# Overview of volume per atom, density and density of states near the Fermi level in crystals of four elements

This table lists the volume per atom, density and density of states near the Fermi level of 7 crystals of four elements, as calculated with PBE in SIESTA 5.4.2.

| crystal | structure | volume per atom (Å³) | density (g/cm³) | DOS within 0.2 eV of the Fermi level (states/eV per atom) |
|---|---|---|---|---|
| Sn2BrNF4 | Pmmm | 22.448 | 3.77 | 0.76 |
| Zr2TiNiSi4 | Pm | 15.694 | 5.31 | 0.50 |
| ZrTi3Si2Ge2 | Pm | 16.450 | 5.50 | 0.33 |
| La2AlBiO6 | P4/mmm | 14.736 | 6.87 | 0.31 |
| CoNi2IrSi4 | Pm | 12.842 | 7.77 | 0.38 |
| CoNi2PdGe4 | Pm | 14.460 | 8.23 | 0.36 |
| Ni2PdPtGe4 | Pm | 15.516 | 9.49 | 0.31 |

As a rule, a higher density of states near the Fermi level goes with a lower density in this table, though not in every case. Against the tendency, CoNi2IrSi4 has a higher density of states near the Fermi level than ZrTi3Si2Ge2 (0.38 states/eV per atom against 0.33 states/eV per atom) and still a density that is higher, 7.77 g/cm³ against 5.50 g/cm³. The 3 crystals that contain germanium have a mean density of states near the Fermi level of 0.33 states/eV per atom, the others one of 0.49 states/eV per atom.